## Computed minimum optical phonon frequency and shear modulus for crystals of space group Cmmm that contain nickel

We calculated the minimum optical phonon frequency and shear modulus of 13 crystals of space group Cmmm that contain nickel with EAM, using LAMMPS, and list them in the following table. Unlike the calculated columns, the mean atomic mass comes from the formula.

| crystal | mean atomic mass (u) | min. optical phonon at Γ (cm⁻¹) | shear modulus (GPa) |
|---|---|---|---|
| Ni5Pd2Pt | 87.7 | 77 | 56.42 |
| Fe7NiPt8 | 125.6 | 46 | 56.82 |
| Fe2Ni2PdPt3 | 115.1 | 56 | 54.62 |
| FeCo2Ni | 58.1 | 117 | 56.78 |
| Fe2Ni9Pt | 69.6 | 69 | 72.40 |
| CoNi2Pd | 70.7 | 90 | 59.42 |
| Fe2CoNi | 57.3 | 86 | 46.39 |
| NiAg7 | 101.7 | 61 | 35.50 |
| Fe5Co3Ni2 | 57.3 | 117 | 44.26 |
| CoNiPd2 | 82.6 | 53 | 56.33 |
| Al7Ni | 30.9 | 78 | 31.92 |
| Ni2PdPt | 104.7 | 32 | 56.15 |
| Fe4Co3Ni | 57.4 | 122 | 61.27 |

In most cases, the higher the minimum optical phonon frequency, the lower the mean atomic mass. Compared with Al7Ni, FeCo2Ni has a higher minimum optical phonon frequency (117 cm⁻¹ versus 78 cm⁻¹) and yet a higher mean atomic mass (58.1 u versus 30.9 u). The same kind of exception is seen for NiAg7 relative to CoNiPd2. The minimum optical phonon frequency of NiAg7 is higher at 61 cm⁻¹ versus 53 cm⁻¹, yet its mean atomic mass of 101.7 u is higher than the 82.6 u found for CoNiPd2. The highest minimum optical phonon frequency in the table belongs to Fe4Co3Ni (122 cm⁻¹), the lowest minimum optical phonon frequency to Ni2PdPt (32 cm⁻¹). The minimum optical phonon frequency of Ni5Pd2Pt (77 cm⁻¹) is close to that of Al7Ni (78 cm⁻¹), yet their mean atomic mass values differ clearly (87.7 u and 30.9 u). For the 6 crystals that contain cobalt, the mean minimum optical phonon frequency comes to 98 cm⁻¹. The other crystals average 60 cm⁻¹.